Values of mean nearest-neighbour distance, formation energy and Fermi velocity in crystals that contain indium

The table lists the mean nearest-neighbour distance, formation energy and Fermi velocity of 9 crystals that contain indium. All values come from calculations with LDA in Quantum ESPRESSO.

```
crystal            mean nearest-neighbour distance (Å)  formation energy (eV/atom)  mean Fermi velocity (×10⁵ m/s)
InCoNiCu (F-43m)                                 2.516                        0.13                            2.46
InAuO (P4/mmm)                                   2.314                       -0.08                            6.24
InNi3 (I4/mmm)                                   2.543                       -0.08                            2.03
InCoTeSe (P3m1)                                  2.575                       -0.20                            4.48
TiInAu2 (Heusler)                                2.812                       -0.36                            3.96
YInCu2 (Heusler)                                 2.793                       -0.37                            6.89
GaInSe2 (P4/mmm)                                 2.787                       -0.40                            8.25
ScInAu2 (Heusler)                                2.862                       -0.70                            7.31
YInAu2 (Heusler)                                 2.949                       -0.77                            8.44
```

No crystal here exceeds YInAu2 in Fermi velocity (8.44 ×10⁵ m/s), and none falls below InNi3 (2.03 ×10⁵ m/s). Crystals with a higher Fermi velocity tend to have a lower formation energy, though not in every case. Against the trend, the formation energy of InAuO is higher than that of TiInAu2, -0.08 eV/atom against -0.36 eV/atom, although its Fermi velocity is higher, 6.24 ×10⁵ m/s against 3.96 ×10⁵ m/s.